### Magnesium-doped crystals: distance to the site's neighbours and maximum gap near the Fermi level

The table below lists the calculated distance to the site's neighbours and maximum gap near the Fermi level of 12 magnesium-doped crystals, obtained with r2SCAN in the unnamed code.

```
crystal     crystal structure                      defect  mean distance to neighbours (Å)  max. gap near the Fermi level (eV)
ZnCdO2                  P-4m2  Mg-doped, cell of 32 atoms                             1.98                                 0.5
PbTiO3                   P4mm  Mg-doped, cell of 40 atoms                             2.04                                 2.2
Zn2In2CdO6                R3m  Mg-doped, cell of 44 atoms                             2.05                                 1.0
YAlO3                     R32  Mg-doped, cell of 40 atoms                             2.14                                 4.8
NaSrIn3P4               P-43m  Mg-doped, cell of 36 atoms                             2.48                                 0.5
CdSiP2                  I-42d  Mg-doped, cell of 32 atoms                             2.54                                 1.6
Al2In3As5                 R3m  Mg-doped, cell of 40 atoms                             2.56                                 0.8
AlGaInAs3                  Cm  Mg-doped, cell of 36 atoms                             2.57                                 1.0
Si3Ge                    P3m1  Mg-doped, cell of 36 atoms                             2.58                                 0.4
Cd2TeSe                  P3m1  Mg-doped, cell of 32 atoms                             2.71                                 0.7
LiCl                rock salt  Mg-doped, cell of 54 atoms                             2.74                                 5.6
InSb              zinc blende  Mg-doped, cell of 32 atoms                             2.80                                 0.2
```

If the crystals are sorted by maximum gap near the Fermi level, the distance to the site's neighbours column does not follow in any clear way. Splitting the table helps. For the 4 crystals that contain oxygen, the mean distance to the site's neighbours is 2.05 Å, and for the remaining ones it is 2.62 Å. At the top of the range stands Mg-doped InSb, with a distance to the site's neighbours of 2.80 Å. At the bottom stands Mg-doped ZnCdO2, with 1.98 Å.